Point defects in crystals that contain nitrogen: outward shift of the neighbours, maximum shift of a host atom and defect formation energy

All values in the following table come from PET-MAD-S 1.6 calculations in UPET 0.3.1 and give the outward shift of the neighbours, maximum shift of a host atom and defect formation energy of 11 point defects in crystals that contain nitrogen.

| crystal | crystal structure | defect | mean outward shift of neighbours (Å) | max. shift of a host atom (Å) | defect formation energy (eV) |
|---|---|---|---|---|---|
| Zr3CN2 | C2/m | Zr vacancy (next to 2 C and 4 N), cell of 23 atoms | 0.1 | 0.123 | 5.0 |
| TaW2N3 | P-6m2 | W vacancy, cell of 23 atoms | 0.1 | 0.106 | −2.6 |
| Hf2Ti2CN3 | P4/mmm | Hf-on-Ti antisite, cell of 32 atoms | 0.0 | 0.042 | −0.1 |
| HfMoN2 | P-6m2 | Mo vacancy, cell of 31 atoms | 0.1 | 0.250 | −0.9 |
| Hf4BN3 | Pm-3m | Hf vacancy (next to 6 N), cell of 31 atoms | 0.1 | 0.116 | 2.6 |
| Ti3MoN2 | Imm2 | Mo-on-Ti antisite (site 3 of 3), −3% biaxial strain in the (001) plane, cell of 30 atoms | 0.1 | 0.064 | 1.6 |
| Ga2PN | R3m | Ga-on-P antisite, cell of 28 atoms | 0.0 | 0.189 | 2.4 |
| TaW3N4 | Amm2 | W vacancy (site 1 of 3), cell of 23 atoms | 0.1 | 0.120 | −2.9 |
| WMo3N4 | P-6m2 | Mo vacancy (site 1 of 2), cell of 31 atoms | 0.0 | 0.155 | 0.1 |
| TaNbCN | R3m | C-on-N antisite, cell of 28 atoms | −0.1 | 0.069 | 1.0 |
| Hf2TiCN2 | Imm2 | N-on-C antisite, cell of 30 atoms | 0.0 | 0.052 | −1.4 |

Looking at the defect formation energy, the values span from −2.9 eV for the W vacancy in TaW3N4 to 5.0 eV for the Zr vacancy in Zr3CN2. No clear trend links the defect formation energy to the maximum shift of a host atom in the data shown here. If we separate out the 3 crystals that contain tungsten, their mean defect formation energy is −1.8 eV, against 1.3 eV for the remainder of the table.

The defect energies are for neutral defects, with the atoms exchanged with the pure elements.